For 13 crystals of space group Fm-3m, we calculated the band gaps with PBE, using Quantum ESPRESSO, and gathered the results in the table. The atomic positions and cell shapes come from an earlier relaxation with PBEsol. Mean atomic masses need no calculations of this kind, since the formula fixes them.

```
crystal,band gap (eV),mean atomic mass (u)
Ca2TiSnO6,3.31,34
KLaTi2O6,1.85,37
Sr2TiSnO6,3.26,44
La2AlFeO6,0.32,46
Sr2TaGaO6,4.06,52
Ba2TiSnO6,3.00,54
Sr2GaBiO6,0.00,55
Ba2ZnTeO6,0.77,56
Ba2CoWO6,0.00,61
SrIrPb2O6,0.00,79
Ti3W,0.00,82
TaV3,0.00,83
ScTaPb2Se6,0.00,111
```

Down the group, the band gap drops steadily: Ca2TiSnO6 3.31 eV, Sr2TiSnO6 3.26 eV, Ba2TiSnO6 3.00 eV. Here mean atomic mass and band gap pull in opposite directions. Where the mean atomic mass is higher, the band gap is usually smaller. The trend does not hold for Sr2TaGaO6 and KLaTi2O6. With 52 u against 37 u, Sr2TaGaO6 is the one whose mean atomic mass is higher, but its band gap is larger (4.06 eV against 1.85 eV). A similar mean atomic mass does not guarantee a similar band gap. Ba2TiSnO6 and Sr2GaBiO6 are close in mean atomic mass (54 u and 55 u) yet differ clearly in band gap (3.00 eV and 0.00 eV).